For 8 crystals that contain aluminium, the formation energy, effective hole mass and band gap were calculated with r2SCAN using VASP, and the results are collected in the table below.

| crystal | formation energy (eV/atom) | hole mass (mₑ) | band gap (eV) |
|---|---|---|---|
| ScTa2AlO8 (P2) | -3.35 | 1.91 | 4.05 |
| LuHfAlO5 (Amm2) | -3.56 | 1.85 | 4.00 |
| AlInCdTe4 (I-4) | -0.55 | 0.31 | 1.78 |
| Al2In3As3P2 (Cm) | -0.49 | 0.21 | 1.35 |
| Al5GaSb2As4 (Pmm2) | -0.47 | 0.25 | 1.32 |
| Al3Ga2In2As7 (I-4m2) | -0.50 | 0.17 | 1.24 |
| AlGa4As5 (R3m) | -0.49 | 0.14 | 1.11 |
| Al3GaSb2As2 (P3m1) | -0.36 | 0.22 | 0.36 |

The band gap ranges from 0.36 eV for Al3GaSb2As2 to 4.05 eV for ScTa2AlO8. As the band gap becomes larger, the formation energy mostly becomes lower, with some exceptions. Compare Al2In3As3P2 with Al3Ga2In2As7: Al2In3As3P2 has the larger band gap (1.35 eV against 1.24 eV) but the higher formation energy (-0.49 eV/atom against -0.50 eV/atom). For the 5 crystals that contain arsenic, the mean band gap comes to 1.08 eV. For all other crystals it is 3.28 eV.